Calculated ionisation energy and electron affinity of single layers

Here I collect 10 single layers together with their ionisation energy and electron affinity. All values come from my own PBE0@PBE calculations in GPAW. The crystal structures had been relaxed beforehand with a different method, PBEsol.

| crystal | ionisation energy (eV) | electron affinity (eV) |
|---|---|---|
| WSe2 | 5.672 | 2.8 |
| TaNbSe2S2I4 | 5.779 | 2.9 |
| NbSeSI2 | 5.856 | 2.9 |
| CdCl2 | 9.304 | 3.1 |
| WS2 | 6.279 | 3.1 |
| Ga5In3Se8 | 6.748 | 3.4 |
| GeBi2Te4 | 5.606 | 3.7 |
| WO2 | 7.013 | 4.2 |
| HfPtSe4 | 5.715 | 4.4 |
| Bi3SbSe6 | 6.384 | 4.5 |

I can make out no clear relation between ionisation energy and electron affinity in this table.